Lattice parameter a, shear modulus, elastic constant C33 and elastic constant C11 in crystals of space group P4/m that contain aluminium

The values in the following table are the lattice parameter a, shear modulus, elastic constant C33 and elastic constant C11 of 6 crystals of space group P4/m that contain aluminium. I obtained them from PET-OMat-S calculations carried out in UPET.

```
crystal    a (Å)  shear modulus (GPa)  C33 (GPa)  C11 (GPa)
Ta2Al3    6.2963                   78     202.09     241.63
Al5PtRh4  6.5906                   78     225.90     295.67
Al5NiRh4  6.6772                   42     263.23     271.30
Al5CoRh4  6.6432                   93     283.34     306.73
Al5Rh4Ir  6.7171                   94     299.99     318.35
Al5Rh4Ru  6.6953                  113     347.91     345.60
```

- Of the crystals listed, Al5Rh4Ir has the largest lattice parameter a, 6.7171 Å, and Ta2Al3 the smallest, 6.2963 Å.
- Where one crystal has a larger lattice parameter a than another, its elastic constant C33 is usually higher too.
- The tendency does not hold for Al5NiRh4 and Al5CoRh4: with 6.6772 Å the lattice parameter a of Al5NiRh4 is larger than the 6.6432 Å of Al5CoRh4, while the elastic constant C33 of Al5NiRh4, 263.23 GPa, is lower than that of Al5CoRh4, 283.34 GPa.